The table lists 8 crystals of space group P3m1 with their lattice parameter a and formation energy. We calculated these values with RPBE, using Quantum ESPRESSO. The mean atomic mass follows from the composition. It is not an output of the calculations.

```
crystal	a (Å)	mean atomic mass (u)	formation energy (eV/atom)
GeSn3	4.581	107	0.05
SiSn3	4.515	96	0.14
AlGaInN3	3.311	42	-0.35
MgGeN2	3.266	31	-0.23
TaNbN	3.135	96	-0.72
TaWN	3.076	126	-0.21
TaVN	3.026	82	-0.73
AlBN2	2.882	16	-0.77
```

We observe a positive trend between the lattice parameter a and the formation energy. Exceptions may occur. An exception appears for AlGaInN3 and TaWN. Their lattice parameters a are 3.311 Å and 3.076 Å, so the lattice parameter a of AlGaInN3 is larger. Their formation energies are −0.35 eV/atom and −0.21 eV/atom, so the formation energy of AlGaInN3 is lower. The 3 crystals that contain tantalum have a mean lattice parameter a of 3.079 Å. The remaining crystals average 3.711 Å.